Change in volume per atom and distance to the site's neighbours calculated for point defects in crystals that contain nickel

The table below lists the change in volume per atom and distance to the site's neighbours of 14 point defects in crystals that contain nickel, all calculated with PBE in VASP 6.6.1.

| crystal | crystal structure | defect | change in volume (%) | mean distance to neighbours (Å) |
|---|---|---|---|---|
| ScNiSi | Pnma | 12.5% Hf | -0.233 | 2.9849 |
| Al2NiRu | P4mm | 16.7% Sn | 4.707 | 2.8769 |
| Ni3Pd | Cu3Au type | 16.7% Au | 7.732 | 2.6423 |
| CoNiTe2 | P-3m1 | 16.7% Sb | -0.797 | 2.6375 |
| Al4Ni3Pt | P4/mmm | 16.7% Ag | 4.460 | 2.6094 |
| FeNi3 | Cu3Au type | 25% Zn | 0.531 | 2.5305 |
| K2NiAs2 | C2/c | Pd-doped, cell of 30 atoms | 1.192 | 2.5302 |
| Ni23B6 | Fm-3m | Pd-doped, cell of 29 atoms | 1.252 | 2.4801 |
| ScNi2 | cubic Laves | 6.25% Cu | 0.537 | 2.4555 |
| Ni3S4 | Fd-3m | 8.33% Ga | 2.012 | 2.4085 |
| MnZn2NiTe4 | Pmm2 | 25% P, +2% biaxial strain in the (001) plane | -11.194 | 2.3619 |
| SrNi2As2 | I4/mmm | 10% P, +3% biaxial strain in the (001) plane | -1.007 | 2.2395 |
| NiO | rock salt | 25% Cu | 0.691 | 2.1113 |
| LaNiC2 | Amm2 | Si-doped, cell of 32 atoms | 3.840 | 1.7633 |

Of all entries, MnZn2NiTe4 with 25% P has the smallest change in volume per atom at -11.194 %, whereas Ni3Pd with 16.7% Au reaches 7.732 %, the largest change in volume per atom listed. No clear relation between the distance to the site's neighbours and the change in volume per atom is apparent in this table. The crystals Ni3S4 with 8.33% Ga and MnZn2NiTe4 with 25% P have almost the same distance to the site's neighbours, 2.4085 Å and 2.3619 Å, but clearly different values of change in volume per atom, 2.012 % and -11.194 %.